Table of computed volume per atom, minimum optical phonon frequency, band gap and formation energy for crystals that contain iodine

For 13 crystals that contain iodine, the table reports the volume per atom, minimum optical phonon frequency, band gap and formation energy. All entries come from PBEsol calculations that we run in GPAW 26.7.0.

<table>
<tr><th>crystal</th><th>volume per atom (Å³)</th><th>min. optical phonon at Γ (cm⁻¹)</th><th>band gap (eV)</th><th>formation energy (eV/atom)</th></tr>
<tr><td>Li2ICl (P3m1)</td><td>26.02</td><td>51.22</td><td>3.85</td><td>-1.5920</td></tr>
<tr><td>Cs2RbI3 (I4/mmm)</td><td>53.55</td><td>16.76</td><td>3.84</td><td>-1.6945</td></tr>
<tr><td>Cs3I2Br (Cmmm)</td><td>43.52</td><td>32.20</td><td>3.79</td><td>-1.7754</td></tr>
<tr><td>K3I2Br (P4/mmm)</td><td>35.33</td><td>26.09</td><td>3.18</td><td>-1.6617</td></tr>
<tr><td>NaTlI2 (P4/mmm)</td><td>33.55</td><td>22.99</td><td>1.79</td><td>-1.0098</td></tr>
<tr><td>CuI (wurtzite)</td><td>26.64</td><td>35.70</td><td>1.18</td><td>-0.2775</td></tr>
<tr><td>LuCuIN (P3m1)</td><td>19.52</td><td>49.56</td><td>1.16</td><td>-0.8487</td></tr>
<tr><td>Cs2TeI6 (Fm-3m)</td><td>43.49</td><td>12.17</td><td>1.13</td><td>-1.0573</td></tr>
<tr><td>K2PtI3Br (Amm2)</td><td>38.52</td><td>31.83</td><td>1.06</td><td>-1.1015</td></tr>
<tr><td>CsCuICl (P4/mmm)</td><td>38.66</td><td>-129.71</td><td>0.35</td><td>-0.5216</td></tr>
<tr><td>FePI (Pmn2_1)</td><td>17.66</td><td>114.24</td><td>0.34</td><td>-0.1669</td></tr>
<tr><td>TlAgI2 (P4/mmm)</td><td>30.22</td><td>-40.82</td><td>0.27</td><td>-0.3383</td></tr>
<tr><td>YTi2S4I (P4/mmm)</td><td>24.56</td><td>40.59</td><td>0.00</td><td>-1.3901</td></tr>
</table>

A larger volume per atom mostly goes with a lower minimum optical phonon frequency in this set. One exception is Cs3I2Br: its volume per atom is larger than that of TlAgI2 (43.52 Å³ against 30.22 Å³), yet its minimum optical phonon frequency is higher (32.20 cm⁻¹ against -40.82 cm⁻¹). Cs2RbI3 and CsCuICl form another exception. Cs2RbI3 has the larger volume per atom (53.55 Å³ versus 38.66 Å³), yet its minimum optical phonon frequency is higher (16.76 cm⁻¹ versus -129.71 cm⁻¹).

Where the table gives a negative phonon frequency, the frequency is imaginary, and the structure is not stable in this form.